**Comparing density, mean nearest-neighbour distance, maximum zone-centre phonon frequency without LO shift and density of states near the Fermi level in crystals that contain germanium**

What the table holds is the density, mean nearest-neighbour distance, maximum zone-centre phonon frequency without LO shift and density of states near the Fermi level of 6 crystals that contain germanium, and every value comes from a PBE calculation run in Quantum ESPRESSO 7.5.

| crystal | structure | density (g/cm³) | mean nearest-neighbour distance (Å) | max. phonon at Γ, no LO shift (cm⁻¹) | DOS within 0.2 eV of the Fermi level (states/eV per atom) |
|---|---|---|---|---|---|
| PdIrGe | P4/nmm | 12.82 | 2.44 | 271 | 0.69 |
| SiGeSn2 | P3m1 | 4.85 | 2.65 | 315 | 0.25 |
| ZrTiGe2 | P4/mmm | 6.15 | 2.68 | 270 | 0.30 |
| GeSn | rock salt | 6.47 | 2.91 | 126 | 0.55 |
| GePb7 | P-43m | 7.67 | 2.92 | 151 | 0.30 |
| GeSn | NiAs type | 6.31 | 2.93 | 131 | 0.52 |

Most of the time, the crystal with the higher density is also the one with the higher density of states near the Fermi level. Take GePb7 and GeSn (NiAs type), though. The density of GePb7 is higher, 7.67 g/cm³ to 6.31 g/cm³, but its density of states near the Fermi level, at 0.30 states/eV per atom, is lower than the 0.52 states/eV per atom of GeSn (NiAs type).